### Results for crystals of space group R-3c (density, lattice parameter a and band gap)

I calculated the density, lattice parameter a and band gap of 8 crystals of space group R-3c with revTPSS, using VASP, and the values are collected in the table below.

```
crystal	density (g/cm³)	a (Å)	band gap (eV)
LaScO3	5.7	5.79	4.16
ScBiO3	7.6	5.78	2.04
TaAgO3	9.2	5.53	1.80
LiBiO3	7.2	5.43	0.72
GaF3	4.5	4.96	5.24
AlF3	3.2	4.94	8.16
InBO3	5.4	4.88	2.84
ScBO3	3.4	4.80	4.42
```

Of all the crystals here, LaScO3 has the largest lattice parameter a, 5.79 Å, and ScBO3 the smallest lattice parameter a, 4.80 Å. I see a general trend: a larger lattice parameter a usually comes with a higher density. An exception I noticed is LaScO3: its lattice parameter a of 5.79 Å is above the 5.53 Å of TaAgO3, but its density, 5.7 g/cm³, is lower than the 9.2 g/cm³ I get for TaAgO3.